**Crystals that contain potassium: band gap, density of states near the Fermi level and mean nearest-neighbour distance**

For this exercise I calculated the band gap, density of states near the Fermi level and mean nearest-neighbour distance of 8 crystals that contain potassium with LDA, running VASP, and collected the results in the table below. Keep in mind that these calculations say nothing about whether each crystal can actually be made. Some are known only on paper.

```
crystal           band gap (eV)  DOS within 0.2 eV of the Fermi level (states/eV per atom)  mean nearest-neighbour distance (Å)
CsKCrF6 (F-43m)            0.00                                                       0.82                               2.0672
CsKMoF6 (F-43m)            0.00                                                       0.81                               2.1776
KSc3VP4 (P-43m)            0.00                                                       1.13                               2.4617
KTiSeS (Pmm2)              0.00                                                       0.79                               2.5050
K2MoCl6 (Fm-3m)            0.00                                                       0.47                               2.5673
RbKRe4As4 (C2/m)           0.00                                                       0.51                               2.6535
KMg7 (P-6m2)               0.00                                                       0.47                               3.1852
KSn (Cmcm)                 0.00                                                       0.46                               3.2116
```

Of all entries, KSn has the largest mean nearest-neighbour distance, at 3.2116 Å, and CsKCrF6 the smallest, at 2.0672 Å. A larger mean nearest-neighbour distance tends to come with a lower density of states near the Fermi level here, although the pattern is not strict.

Compare KSc3VP4 with CsKCrF6: with mean nearest-neighbour distance values of 2.4617 Å and 2.0672 Å, the mean nearest-neighbour distance of KSc3VP4 is larger. Its density of states near the Fermi level, however, is higher, at 1.13 states/eV per atom against 0.82 states/eV per atom. Compare KSc3VP4 and KTiSeS: almost equal in mean nearest-neighbour distance, at 2.4617 Å and 2.5050 Å, yet far apart in density of states near the Fermi level, at 1.13 states/eV per atom and 0.79 states/eV per atom.